### Substitution energy and distance to the site's neighbours of point defects in crystals that contain germanium

For 14 point defects in crystals that contain germanium, the table gives the substitution energy and distance to the site's neighbours. These are calculated values, obtained with MACE-MPA-0 in MACE.

| crystal | crystal structure | defect | substitution energy (eV) | mean distance to neighbours (Å) |
|---|---|---|---|---|
| Si3Ge3N8 | P-6 | S-doped, cell of 42 atoms | 2.494 | 2.1564 |
| Sc2Ge2Te4Se | Cm | Zn-doped, cell of 36 atoms | 2.382 | 2.9762 |
| ZrGeO4 | I4_1/a | In-doped, cell of 24 atoms | 2.199 | 2.0579 |
| Si3Ge2 | C2/m | Mg-doped, cell of 30 atoms | 1.151 | 2.5537 |
| FeGe | P2_13 | In-doped, cell of 32 atoms | 1.149 | 2.7720 |
| HfTi3Si3Ge | Pm | Ta-doped, cell of 32 atoms | 0.495 | 2.7092 |
| Si2GeN4 | P2_1/m | Ga-doped, cell of 28 atoms | 0.449 | 1.8872 |
| Ge2PBr | – | Si-doped, sheet, cell of 32 atoms | 0.399 | 2.4741 |
| Si2GeSn | P-4m2 | Sb-doped, +0.75% biaxial strain in the (001) plane, cell of 32 atoms | 0.190 | 2.6416 |
| SiGe3 | R3m | Al-doped, cell of 28 atoms | 0.115 | 2.4848 |
| IrGe4 | P3_121 | As-doped, cell of 30 atoms | 0.024 | 2.6024 |
| Si2GeC | P6_3mc | P-doped, cell of 32 atoms | -0.451 | 2.2999 |
| Zn3Pt3Ge2 | Pm | Al-doped, cell of 32 atoms | -0.871 | 2.5971 |
| Hf3Ge3N8 | R3 | O-doped, cell of 28 atoms | -2.366 | 2.0770 |

We find no clear connection between the distance to the site's neighbours and the substitution energy of these crystals. The substitution energy is highest for S-doped Si3Ge3N8, at 2.494 eV, and lowest for O-doped Hf3Ge3N8, at -2.366 eV.

Defect energies are for atoms exchanged with the pure elements, and the defects are neutral.